The 19 films with (100) faces in the table below were treated with r2SCAN in the unnamed code, and their calculated minimum direct gap, electron affinity and mean nearest-neighbour distance are listed.

```
crystal	crystal structure	film	minimum direct gap (eV)	electron affinity (eV)	mean nearest-neighbour distance (Å)
Rb2SiI5Br(100)	I4mm	11.8 Å	0.734	5.15	2.8662
BeCdSn2P4(100)	I-4	5.7 Å	1.246	3.63	2.2931
Ag2S3(100)	Fdd2	6.0 Å	1.315	4.66	2.2198
Ag3AsS4(100)	Pmn2_1	15.5 Å	1.326	4.60	2.3060
Sc2GaN3(100)	Cmc2_1	10.7 Å	1.391	1.70	2.0033
SrS3(100)	Aea2	6.7 Å	1.471	3.43	2.2958
InTlS2(100)	I4/mcm	7.7 Å	1.724	4.63	2.6758
LaAgSO(100)	P4/nmm	4.1 Å	1.750	3.19	2.3829
Zn5TeSe2S2(100)	Imm2	6.0 Å	1.926	3.49	2.3697
Bi2SO2(100)	Pnnm	3.8 Å	2.030	3.14	2.2417
Ga3As2P(100)	Imm2	3.9 Å	2.158	3.59	2.3308
Ba2Cu2O3(100)	C2/m	12.9 Å	2.245	1.38	1.9805
MgSb2O6(100)	P4_2/mnm	9.4 Å	2.408	6.17	1.9564
LiInO2(100)	I4_1/amd	6.5 Å	2.596	3.25	2.1206
Y10S2O13(100)	–	11 Å, S at the surface	2.680	2.89	2.2395
ZrO2(100)	P2_1/c	5.1 Å	3.970	3.75	2.0060
Sc2O3(100)	C2/m	11.3 Å	4.263	2.53	2.0434
ThSiO4(100)	I4_1/amd	10.7 Å	5.113	2.22	1.7455
SiO2(100)	rutile	8.5 Å	5.624	3.44	1.7260
```

A larger minimum direct gap is, on the whole, accompanied by a smaller mean nearest-neighbour distance. The comparison of Zn5TeSe2S2(100) with Ag2S3(100) runs counter to this trend. Although Zn5TeSe2S2(100) has the larger minimum direct gap of the two (1.926 eV against 1.315 eV), its mean nearest-neighbour distance is larger (2.3697 Å against 2.2198 Å). Rb2SiI5Br(100) shows the largest mean nearest-neighbour distance (2.8662 Å) and SiO2(100) the smallest (1.7260 Å).